Calculated band gaps for 9 crystals of space group R3m that contain nitrogen follow. Method: PBE0@PBE, program: GPAW 26.7.0. Geometry came from a prior PBE relaxation. Mean atomic mass is not a calculated result. It follows from the formula.

```
crystal,band gap (eV),mean atomic mass (u)
InAlN2,2.39,42.5
InBN2,2.45,38.4
Ge2SnN4,2.47,45.7
ZnSiN2,2.72,30.4
CsLaNF,3.25,76.2
Ge2SiN4,3.76,32.8
GaAlN2,4.43,31.2
AlBN2,5.10,16.5
NaCNO,6.58,16.3
```

Band gap ranges from 2.39 eV for InAlN2 to 6.58 eV for NaCNO. Crystals with a larger band gap mostly have a lower mean atomic mass.

The tendency does not hold for CsLaNF and InBN2. Despite a larger band gap (3.25 eV against 2.45 eV), CsLaNF has a higher mean atomic mass, 76.2 u against 38.4 u. Likewise, Ge2SiN4 does not follow the tendency when set against ZnSiN2. Its band gap is larger (3.76 eV compared with 2.72 eV), and still its mean atomic mass is higher (32.8 u compared with 30.4 u).